Overview of lattice parameter a and minimum optical phonon frequency in crystals of space group P3m1 that contain nitrogen

This table collects calculated lattice parameter a and minimum optical phonon frequency for 6 crystals of space group P3m1 that contain nitrogen, obtained with RPBE in SIESTA 5.4.2.

| crystal | a (Å) | min. optical phonon at Γ (cm⁻¹) |
|---|---|---|
| AlBN2 | 2.88 | 306.84 |
| B2PN | 2.91 | 277.20 |
| MgGeN2 | 3.30 | 157.19 |
| Al2PN | 3.51 | 146.03 |
| MgSnN2 | 3.51 | 124.94 |
| CdGeN2 | 3.41 | 75.13 |

Crystals with a higher minimum optical phonon frequency mostly have a smaller lattice parameter a, though not without exception. Compare Al2PN and CdGeN2: the minimum optical phonon frequency is 146.03 cm⁻¹ for Al2PN and 75.13 cm⁻¹ for CdGeN2, yet the lattice parameter a of Al2PN, 3.51 Å, is larger than that of CdGeN2, 3.41 Å.